# Crystals that contain iodine compared by band gap, volume per atom and maximum zone-centre phonon frequency without LO shift

The following values of the band gap, volume per atom and maximum zone-centre phonon frequency without LO shift refer to 10 crystals that contain iodine and were obtained from PBE calculations performed with GPAW. While the other quantities are calculated, the mean atomic mass is fixed by the chemical formula.

```json
[
  {"crystal": "CuAuHgI4 (P222)", "band gap (eV)": 0.5, "mean atomic mass (u)": 138, "volume per atom (Å³)": 37.526, "max. phonon at Γ, no LO shift (cm⁻¹)": 127.6},
  {"crystal": "Cu2IBr (Pmc2_1)", "band gap (eV)": 0.8, "mean atomic mass (u)": 83, "volume per atom (Å³)": 26.090, "max. phonon at Γ, no LO shift (cm⁻¹)": 150.9},
  {"crystal": "Ba2SbI (P4/mmm)", "band gap (eV)": 0.0, "mean atomic mass (u)": 131, "volume per atom (Å³)": 44.945, "max. phonon at Γ, no LO shift (cm⁻¹)": 108.6},
  {"crystal": "KIO4 (F-43m)", "band gap (eV)": 2.1, "mean atomic mass (u)": 38, "volume per atom (Å³)": 25.042, "max. phonon at Γ, no LO shift (cm⁻¹)": 801.8},
  {"crystal": "KNaHI (P4mm)", "band gap (eV)": 3.5, "mean atomic mass (u)": 47, "volume per atom (Å³)": 32.611, "max. phonon at Γ, no LO shift (cm⁻¹)": 760.5},
  {"crystal": "RbNaHI (P4mm)", "band gap (eV)": 3.3, "mean atomic mass (u)": 59, "volume per atom (Å³)": 35.070, "max. phonon at Γ, no LO shift (cm⁻¹)": 752.1},
  {"crystal": "Ba6SiGeI4 (Fdd2)", "band gap (eV)": 0.2, "mean atomic mass (u)": 119, "volume per atom (Å³)": 45.346, "max. phonon at Γ, no LO shift (cm⁻¹)": 212.0},
  {"crystal": "CsI (CsCl type)", "band gap (eV)": 3.7, "mean atomic mass (u)": 130, "volume per atom (Å³)": 50.894, "max. phonon at Γ, no LO shift (cm⁻¹)": 46.7},
  {"crystal": "AgI (rock salt)", "band gap (eV)": 0.7, "mean atomic mass (u)": 117, "volume per atom (Å³)": 29.297, "max. phonon at Γ, no LO shift (cm⁻¹)": 50.5},
  {"crystal": "CsCdIF2 (Pmmm)", "band gap (eV)": 2.2, "mean atomic mass (u)": 82, "volume per atom (Å³)": 27.741, "max. phonon at Γ, no LO shift (cm⁻¹)": 301.9}
]
```

The highest maximum zone-centre phonon frequency without LO shift in the table belongs to KIO4 (801.8 cm⁻¹), the lowest to CsI (46.7 cm⁻¹). The mean atomic mass and the maximum zone-centre phonon frequency without LO shift tend to move in opposite directions: where the mean atomic mass is higher, the maximum zone-centre phonon frequency without LO shift is mostly lower. One departure from this pattern concerns CuAuHgI4 and CsI. The mean atomic mass of CuAuHgI4 is higher (138 u against 130 u), while its maximum zone-centre phonon frequency without LO shift is higher (127.6 cm⁻¹ against 46.7 cm⁻¹).

Band gaps from PBE usually underestimate the measured values. Whether each of these crystals can actually be synthesized is not shown by such calculations. Some are known only as hypothetical structures.